This entry holds the net spin moment per atom and volume per atom of 14 crystals of space group P4/mmm that contain ruthenium, as calculated with PBE in VASP 6.6.1.

\begin{tabular}{lrr}
\hline
crystal & net moment per atom (μB) & volume per atom (Å³) \\
\hline
Cd3Ni2Ru2B2 & 0.000 & 13.26 \\
ZrTa2CoRu & 0.000 & 16.60 \\
MnAl4Ru15 & 0.063 & 13.85 \\
Sr2TaRuO6 & 0.108 & 13.04 \\
Al3Fe2Ru2C2 & 0.130 & 11.01 \\
Cr6CoRuN2 & 0.133 & 10.81 \\
ZrRuN2 & 0.133 & 11.11 \\
Ru6SiGe & 0.143 & 13.83 \\
Ca2RuSnO6 & 0.189 & 12.76 \\
Ba2ZrRuO6 & 0.213 & 14.27 \\
CuHg2Ru & 0.274 & 17.06 \\
AgPtRu4 & 0.477 & 18.42 \\
Ni9PtRu2 & 0.644 & 11.92 \\
Fe2PtRu & 1.834 & 13.71 \\
\hline
\end{tabular}

There is no clear link between net spin moment per atom and volume per atom in this set.